Calculated minimum optical phonon frequency and density of crystals that contain iridium

Each of the 16 crystals that contain iridium in the table was calculated with r2SCAN using GPAW 26.7.0, and the columns give their minimum optical phonon frequency and density.

```
crystal      structure  min. optical phonon at Γ (cm⁻¹)  density (g/cm³)
Li2CdIr          F-43m                            137.2            8.618
Al2Ir     antifluorite                            242.1            8.122
TiAlIrRu          P4mm                            143.6           10.884
LiAl2Ir        Heusler                            208.5            7.739
Al2CoIr        Heusler                            212.4           10.095
NbCo2Ir         P4/mmm                            151.6           12.991
IrSi2         fluorite                            265.2            8.999
Al2RhIr         P4/mmm                            124.9           10.791
PtIr              R-3m                            108.6           21.728
MgIr2Si        Heusler                            157.2           13.511
Li2GaIr          F-43m                            168.8            8.676
TaCo2Ir         P4/mmm                            128.3           15.808
YIr2       cubic Laves                             55.0           14.684
TaIr3       Cu3Au type                            122.8           21.172
Ir2Si         P6_3/mmc                           -164.5           16.740
LiZn2Ir        Heusler                            160.9           10.250
```

The density ranges from 7.739 g/cm³ for LiAl2Ir to 21.728 g/cm³ for PtIr. There is a general tendency in the table for the minimum optical phonon frequency to be lower when the density is higher. An exception is found in LiZn2Ir and Li2CdIr, where the crystal with the higher density, LiZn2Ir (10.250 g/cm³ against 8.618 g/cm³), has the higher minimum optical phonon frequency, 160.9 cm⁻¹ against 137.2 cm⁻¹. A further exception is found for IrSi2 and LiAl2Ir. The density of IrSi2 is higher (8.999 g/cm³ against 7.739 g/cm³), yet its minimum optical phonon frequency is higher (265.2 cm⁻¹ against 208.5 cm⁻¹). If we separate the 4 crystals that contain lithium from the others, their mean density is 8.821 g/cm³ against 13.794 g/cm³.

In the table, imaginary phonon frequencies are listed as negative numbers. Where one appears, the structure cannot be considered stable in this form.